Point defects in crystals that contain copper: maximum shift of a host atom and defect formation energy

The table lists 10 point defects in crystals that contain copper with their maximum shift of a host atom and defect formation energy. All values were calculated with PBE in the unnamed plane-wave code.

\begin{tabular}{lrrrr}
\hline
crystal & crystal structure & defect & max. shift of a host atom (Å) & defect formation energy (eV) \\
\hline
CaCu5 & P6/mmm & Cu vacancy (8-fold site), cell of 35 atoms & 0.1 & 1.05 \\
Be4CdCu & F-43m & Be vacancy, cell of 23 atoms & 0.1 & 0.49 \\
Cr4AlCuS8 & F-43m & Cu-on-S antisite (next to 1 Al and 3 Cr), cell of 28 atoms & 0.1 & 3.70 \\
Cu3TeS3Cl & R3m & Cu vacancy, cell of 31 atoms & 0.1 & 0.48 \\
Al3CuPt & P3m1 & Pt vacancy, +2\% biaxial strain in the (0001) plane, cell of 44 atoms & 0.2 & 3.11 \\
Al8CoCuRu2 & P4/mmm & N interstitial, cell of 25 atoms & 0.2 & -0.40 \\
TaCuO3 & Cmcm & O vacancy (2-fold site), cell of 29 atoms & 0.4 & 5.27 \\
Cu2GeSe3 & Cc & Se vacancy (site 3 of 3), cell of 35 atoms & 0.6 & 1.38 \\
In3Cu5O4 & P2 & In interstitial, cell of 25 atoms & 1.3 & 0.35 \\
ScGaCu2O4 & P-3m1 & Ga interstitial, cell of 33 atoms & 1.7 & 2.44 \\
\hline
\end{tabular}

For the 3 crystals that contain oxygen, the maximum shift of a host atom averages 1.1 Å. For all others it averages 0.2 Å. In this table, the maximum shift of a host atom does not follow the defect formation energy in any clear way.